Calculated work function and density of states near the Fermi level of films that contain niobium

The table below lists the work function and density of states near the Fermi level of 10 films that contain niobium, all calculated with PBE in VASP 6.6.1. Before these calculations, the structures had been relaxed with PBEsol.

| crystal | crystal structure | film | work function (eV) | DOS within 0.2 eV of the Fermi level (states/eV per atom) |
|---|---|---|---|---|
| NbGe2(001) | I4/mmm | 4.2 Å | 4.3 | 0.69 |
| NbO(110) | Pm-3m | 9.9 Å | 3.2 | 0.61 |
| Ta2NbC3(001) | Immm | 14.2 Å | 4.1 | 0.42 |
| TiNbC(11-20) | P3m1 | 7.6 Å | 3.3 | 0.82 |
| NbMo(100) | P2/m | 3.7 Å | 3.8 | 1.14 |
| NbMn(010) | – | 11 Å, Mn at the surface | 4.4 | 1.04 |
| TiNbC2(11-20) | R-3m | 9.3 Å | 3.9 | 0.36 |
| NbN(10-10) | NiAs type | 7.7 Å | 3.6 | 0.46 |
| Ti2NbC3(001) | – | 13 Å, Nb at the surface | 3.5 | 0.24 |
| TaNb(100) | Cmmm | 4.9 Å | 3.7 | 0.86 |

Whatever the work function, the density of states near the Fermi level seems to go its own way in this table. Of all the crystals here, NbMn(010) has the largest work function (4.4 eV) and NbO(110) the smallest (3.2 eV).